Computed band gap and longitudinal speed of sound across crystals with the cubic perovskite structure

The table below lists the band gap and longitudinal speed of sound of 16 crystals with the cubic perovskite structure, all calculated with PBE in Quantum ESPRESSO.

```
crystal  band gap (eV)  longitudinal speed of sound (km/s)
MgTiO3           1.655                               9.186
TiGeO3           2.005                               7.793
SrMnO3           0.000                               7.309
SrMoO3           0.000                               6.928
AlInO3           0.000                               6.886
KMgH3            2.466                               6.744
BaMoO3           0.000                               6.527
SrHfO3           3.841                               6.283
CaTaO3           0.000                               6.240
SrTaO3           0.000                               6.101
BaRuO3           0.000                               6.033
PbTiO3           1.681                               6.032
PbZrO3           2.341                               5.764
RbCaF3           6.408                               4.996
RbMnF3           1.618                               4.870
MnTlF3           1.232                               3.815
```

Sorting by band gap tells little about the longitudinal speed of sound here, as the two do not appear to be related. MgTiO3 and PbTiO3 have nearly the same band gap (1.655 eV and 1.681 eV), yet their longitudinal speed of sound differs clearly, at 9.186 km/s and 6.032 km/s. For the 3 crystals that contain fluorine, the mean band gap is 3.086 eV. The rest of the table averages 1.076 eV. Band gaps calculated with PBE are usually smaller than the measured ones.